Outward shift of the neighbours, defect formation energy and density of states near the Fermi level of point defects in crystals that contain molybdenum

I ran 7 point defects in crystals that contain molybdenum through the unnamed plane-wave code at the LDA level. The table gives their outward shift of the neighbours, defect formation energy and density of states near the Fermi level.

| crystal | crystal structure | defect | mean outward shift of neighbours (Å) | defect formation energy (eV) | DOS within 0.4 eV of the Fermi level (states/eV per atom) |
|---|---|---|---|---|---|
| Nb2PtIrMo4 | Pm | Nb vacancy (site 1 of 2), cell of 31 atoms | -0.06 | 3.038 | 0.97 |
| Ru3Mo | P6_3/mmc | Ru vacancy, cell of 23 atoms | -0.01 | 2.863 | 0.97 |
| WMoN2 | P3m1 | Mo-on-W antisite, cell of 36 atoms | 0.01 | -0.134 | 0.65 |
| MoN | P6_3/mmc | Mo vacancy (site 2 of 2), cell of 31 atoms | 0.01 | 0.606 | 0.39 |
| W3Mo5N8 | Pm | Mo vacancy (site 4 of 5), cell of 31 atoms | 0.02 | 1.002 | 0.36 |
| Nb2MoN3 | Cmcm | Nb vacancy, cell of 35 atoms | 0.09 | 1.210 | 0.26 |
| WMoSi4 | Cmmm | Si vacancy (next to 3 Mo, 5 Si and 2 W), cell of 47 atoms | -0.04 | 2.923 | 0.25 |

The Mo-on-W antisite in WMoN2 has the lowest defect formation energy here, -0.134 eV. At the other end is the Nb vacancy in Nb2PtIrMo4, with 3.038 eV. Crystals with a higher defect formation energy mostly have a smaller outward shift of the neighbours. It's a tendency, not a rule. The trend breaks for the Nb vacancy in Nb2MoN3 and the Mo-on-W antisite in WMoN2. Their defect formation energies are 1.210 eV and -0.134 eV, their outward shifts of the neighbours 0.09 Å and 0.01 Å. So the Nb vacancy in Nb2MoN3 has the higher defect formation energy but a larger outward shift of the neighbours. The 4 crystals that contain nitrogen have a mean defect formation energy of 0.671 eV. The others average 2.941 eV.

The defect energies assume neutral defects. Atoms are exchanged with the pure elements.